## Crystals of space group R-3m that contain sulfur: minimum direct gaps

For 8 crystals of space group R-3m that contain sulfur, the table gives the minimum direct gaps as calculated with PBE0@PBE. The calculations were run in GPAW 26.7.0. The crystal structures were relaxed beforehand with a different method, PBE. The mean atomic mass column does not come from the calculations but from the chemical formula.

| crystal | minimum direct gap (eV) | mean atomic mass (u) |
|---|---|---|
| Cs2Al2SO3 | 5.48 | 49.98 |
| NaBiS2 | 2.86 | 74.02 |
| AgBiS2 | 2.31 | 95.24 |
| Rb2Al2SO3 | 5.03 | 38.12 |
| TlBiS2 | 1.45 | 119.37 |
| K2Al2SO3 | 4.82 | 26.53 |
| Al2Tl2SO3 | 3.73 | 67.85 |
| CsLuS2 | 4.56 | 93.00 |

Of all the crystals here, Cs2Al2SO3 has the largest minimum direct gap (5.48 eV), while TlBiS2 has the smallest (1.45 eV). The minimum direct gap and the mean atomic mass mostly move in opposite directions here: when the minimum direct gap is larger, the mean atomic mass tends to be lower.

This does not hold for Cs2Al2SO3 and K2Al2SO3. Although Cs2Al2SO3 has a larger minimum direct gap, 5.48 eV against 4.82 eV, its mean atomic mass of 49.98 u is higher than the 26.53 u of K2Al2SO3. The minimum direct gap rises steadily along the series K2Al2SO3 4.82 eV, Rb2Al2SO3 5.03 eV, Cs2Al2SO3 5.48 eV, in which one element descends its group of the periodic table.